We consider 10 crystals that contain bromine. Their minimum direct gaps were computed in the unnamed plane-wave code at the r2SCAN level and are listed below. The crystal structures had been relaxed beforehand with PBE. The column for mean atomic mass is taken from the formula alone, not from the calculations.

```
crystal,minimum direct gap (eV),mean atomic mass (u)
Ca2BiBr (P-6m2),0.4,92
Cs2SnI3Br3 (Fmm2),0.9,112
Mn2BiBr (P-6m2),0.8,100
KBrO3 (R3m),4.4,33
Pb2BrClF2 (P4mm),3.5,95
CsAlBrF2 (Imm2),3.2,56
CsGaBrF2 (Imm2),3.6,64
CsInBrF2 (Imm2),3.6,73
CuAg3Br4 (R-3m),0.5,88
NaLiBrCl (R3m),5.3,36
```

The mean atomic mass and the minimum direct gap tend to move in opposite directions. Where the mean atomic mass is higher, the minimum direct gap is mostly smaller. Cs2SnI3Br3 is an exception. Its mean atomic mass is higher than that of Ca2BiBr (112 u against 92 u). Yet its minimum direct gap, 0.9 eV, is larger than that of Ca2BiBr, 0.4 eV.